**Table of ionisation energy and minimum direct gap for films that contain sodium**

Below are the ionisation energy and minimum direct gap of 15 films that contain sodium. Each value was computed with HSE06@PBE in GPAW. The structures used here come from an earlier relaxation with LDA.

```
crystal          crystal structure                     film  ionisation energy (eV)  minimum direct gap (eV)
NaYAsBr(11-20)                 R3m                   12.4 Å                    4.59                      2.4
NaNbO3(11-20)                  R3c                   10.8 Å                    7.72                      4.6
KNa2AgH4(110)                    –  10 Å, Ag at the surface                    4.82                      3.5
Na2S(110)             antifluorite                   20.3 Å                    5.37                      3.5
NaAg2SbS4(100)               I-42m                   12.1 Å                    6.16                      2.1
Na2SO4(010)                   Fddd                   11.9 Å                    7.85                      6.4
NaCNO(11-20)                   R3m                    6.9 Å                    7.18                      6.0
KNaH2(110)                       –   10 Å, K at the surface                    4.48                      4.0
RbKNa2H4(110)                    –  10 Å, Rb at the surface                    3.83                      3.5
KNa2TlH4(110)                    –  10 Å, Tl at the surface                    3.80                      2.2
Na2BrCl(11-20)                R-3m                    8.0 Å                    6.98                      5.2
NaLiNb2O6(0001)                  –   9 Å, Na at the surface                    6.02                      5.7
Na4Br2O(001)                I4/mmm                   14.5 Å                    5.43                      3.8
NaF(001)                 rock salt                    9.0 Å                    8.65                      7.8
NaSnP(11-20)                P6_3mc                    7.7 Å                    4.00                      1.7
```

No crystal in the table exceeds the minimum direct gap of NaF(001), which is 7.8 eV, and none falls below that of NaSnP(11-20), which is 1.7 eV. With some exceptions, the crystals with larger minimum direct gaps are also those with higher ionisation energies. KNaH2(110) and NaAg2SbS4(100) run against this tendency. Although the minimum direct gap of KNaH2(110) is larger, 4.0 eV as against 2.1 eV, its ionisation energy (4.48 eV) is lower than that of NaAg2SbS4(100) (6.16 eV). The 5 crystals that contain oxygen have a mean minimum direct gap of 5.3 eV. For the others the mean is 3.6 eV.